Below are 7 aluminium-doped crystals that contain carbon. For each one, the table shows the distance to the site's neighbours and maximum gap near the Fermi level that come out of our PBE calculations in the unnamed plane-wave code.

| crystal | crystal structure | defect | mean distance to neighbours (Å) | max. gap near the Fermi level (eV) |
|---|---|---|---|---|
| Na2CO3 | C2/m | Al-doped, cell of 48 atoms | 1.689 | 3.451 |
| GeC | wurtzite | Al-doped, cell of 48 atoms | 2.015 | 2.347 |
| SiC | P6_3mc | Al-doped, cell of 48 atoms | 1.987 | 1.865 |
| Si4GeC5 | P3m1 | Al-doped, cell of 40 atoms | 1.987 | 1.446 |
| Si4SnC5 | R3m | Al-doped, cell of 40 atoms | 2.003 | 1.341 |
| Si2SnC3 | Cm | Al-doped, cell of 24 atoms | 2.039 | 0.993 |
| HfSiC2 | P3m1 | Al-doped, cell of 32 atoms | 2.066 | 0.935 |

When the distance to the site's neighbours goes up, the maximum gap near the Fermi level mostly goes down. Al-doped GeC breaks this: its distance to the site's neighbours is 2.015 Å against 1.987 Å for Al-doped Si4GeC5, so it has the larger distance to the site's neighbours, yet its maximum gap near the Fermi level of 2.347 eV is larger than the 1.446 eV of Al-doped Si4GeC5.